The table below lists 15 films with (001) faces with their ionisation energy, band gap and electron affinity, all calculated with LDA in SIESTA.

```
crystal	crystal structure	film	ionisation energy (eV)	band gap (eV)	electron affinity (eV)
Sc2AlN3(001)	Cmcm	4.3 Å	3.60	0.948	2.7
Hf3V2O10(001)	–	8 Å, V at the surface	4.76	0.355	4.4
Li3Ag2F5(001)	–	10 Å, Ag at the surface	4.96	0.164	4.8
Sn(001)	diamond	6.5 Å, H-capped	5.13	1.207	3.9
NaCl(001)	rock salt	8.4 Å	6.63	5.295	1.3
CaCl2(001)	–	10 Å, Ca at the surface	6.69	4.950	1.7
TiO2(001)	Pbcn	7.3 Å	6.81	2.131	4.7
NbInO4(001)	P2/c	10.3 Å	6.88	2.490	4.4
SiO2(001)	rutile	6.7 Å	7.00	2.295	4.7
TaNO(001)	P2_1/c	10.1 Å	7.09	1.681	5.4
Hf3Si2O10(001)	–	8 Å, Si at the surface	7.37	3.212	4.2
SnO2(001)	Pbcn	7.9 Å	7.46	0.597	6.9
ZnF2(001)	rutile	7.8 Å	7.48	3.928	3.6
Li2TiF6(001)	P4_2/mnm	4.5 Å	8.41	4.791	3.6
SrF2(001)	Pnma	3.7 Å	8.44	7.499	0.9
```

SrF2(001) sits at the low end with an electron affinity of 0.9 eV, and SnO2(001) at the high end with 6.9 eV. The electron affinity and the band gap tend to move in opposite directions in this table. An exception to this is NbInO4(001) compared with Sc2AlN3(001). Its electron affinity is larger (4.4 eV against 2.7 eV), and still its band gap (2.490 eV) is larger than that of Sc2AlN3(001) (0.948 eV). The trend also fails for TaNO(001) and Hf3V2O10(001). For TaNO(001) the electron affinity is 5.4 eV, against 4.4 eV for Hf3V2O10(001), so its electron affinity is larger. Its band gap, however, is larger: 1.681 eV compared with 0.355 eV. For the 7 crystals that contain oxygen, the mean electron affinity comes to 5.0 eV, compared with 2.8 eV for all other entries.